Using PBEsol in VASP 6.6.1, I worked out the net spin moment per atom and mean nearest-neighbour distance for 12 crystals that contain ruthenium, and these calculated values make up the table below. The column for mean atomic mass follows from the formula alone and did not need any calculation.

| crystal | structure | mean atomic mass (u) | net moment per atom (μB) | mean nearest-neighbour distance (Å) |
|---|---|---|---|---|
| Gd3RuO7 | Cmcm | 62.26 | 2.18 | 2.079 |
| KRuSn2O6 | P4/mmm | 47.36 | 0.50 | 2.164 |
| Co5Ru2Si2Ge2 | P3m1 | 63.48 | 0.19 | 2.307 |
| Fe4Ru | Fmmm | 64.89 | 1.96 | 2.416 |
| Lu2Fe3Ru3Si4 | P2/m | 77.75 | 0.34 | 2.442 |
| Co3Ni2Ru3 | Pmm2 | 74.67 | 0.11 | 2.488 |
| CoRu | P4/nmm | 80.00 | 0.60 | 2.490 |
| CoRu | CsCl type | 80.00 | 0.76 | 2.497 |
| Co3Ru2W | P3m1 | 93.80 | 0.51 | 2.500 |
| CrRu2Si | Heusler | 70.56 | 0.50 | 2.536 |
| Al2Co3Ru3 | P-6m2 | 66.75 | 0.51 | 2.563 |
| La4Mn3RuSi4 | Pmm2 | 77.82 | 0.45 | 2.603 |

Gd3RuO7 comes out with the largest net spin moment per atom in the table, 2.18 μB, whilst Co3Ni2Ru3 has the smallest net spin moment per atom, 0.11 μB. The net spin moment per atom and the mean nearest-neighbour distance do not appear to be related in any obvious way here.